## Crystals of four elements, with calculated transverse speed of sound and longitudinal speed of sound

Here you will find 11 crystals of four elements, each with its transverse speed of sound and longitudinal speed of sound. None of these values are measured. They come from MACE-MPA-0 calculations run in MACE 0.3.16.

```
crystal,structure,transverse speed of sound (km/s),longitudinal speed of sound (km/s)
BaTiAl2O6,P4/mmm,3.94,7.31
CoRuSiGe,P2_1,3.46,6.19
Al3CoNiCu,Pm,3.43,6.54
MnAlIn2O6,P-6m2,3.42,6.72
TiCo2SnO6,R3,3.25,6.58
Sr2ZrTiO6,Amm2,3.08,6.13
BaSrTa2O6,P4/mmm,2.94,5.68
CsLaTa2O6,Fm-3m,2.69,5.48
HfSi4Ge3O16,P1,2.55,4.19
Li2ZnSnS4,I-42m,2.54,4.65
Cu2AgAuSn2,I4mm,1.33,3.11
```

The transverse speed of sound ranges from 1.33 km/s for Cu2AgAuSn2 to 3.94 km/s for BaTiAl2O6. Across the table, a higher transverse speed of sound tends to go with a higher longitudinal speed of sound. CoRuSiGe and MnAlIn2O6 are an example where the tendency fails: the transverse speed of sound of CoRuSiGe is higher (3.46 km/s against 3.42 km/s), and still its longitudinal speed of sound, 6.19 km/s, is lower than the 6.72 km/s found for MnAlIn2O6.